Computed mean nearest-neighbour distance, lattice parameter c, shear modulus and Debye temperature: crystals of space group P-4m2

Using the unnamed code with r2SCAN+rVV10, we computed mean nearest-neighbour distance, lattice parameter c, shear modulus and Debye temperature for 9 crystals of space group P-4m2. The values follow.

| crystal | mean nearest-neighbour distance (Å) | c (Å) | shear modulus (GPa) | elastic Debye temperature (K) |
|---|---|---|---|---|
| GaAlN2 | 1.90 | 4.415 | 120.8 | 751.52 |
| GaAlP2 | 2.36 | 5.449 | 54.0 | 494.56 |
| SiGe3 | 2.41 | 5.590 | 59.6 | 419.96 |
| GaAlAs2 | 2.45 | 5.649 | 46.0 | 372.56 |
| Li2MnCoP2 | 2.33 | 5.850 | 54.2 | 515.28 |
| GaInAs2 | 2.51 | 5.899 | 36.0 | 289.02 |
| Ge3Sn | 2.52 | 5.905 | 42.4 | 311.57 |
| Ge3Pb | 2.55 | 6.050 | 31.6 | 242.01 |
| GaAlSb2 | 2.65 | 6.126 | 33.4 | 281.48 |

Broadly, a crystal with a higher Debye temperature has a smaller mean nearest-neighbour distance. Compared with GaInAs2, Ge3Sn has a higher Debye temperature (311.57 K, 289.02 K) and still a larger mean nearest-neighbour distance (2.52 Å, 2.51 Å). Of all entries, GaAlN2 has the highest Debye temperature, at 751.52 K, and Ge3Pb the lowest, at 242.01 K.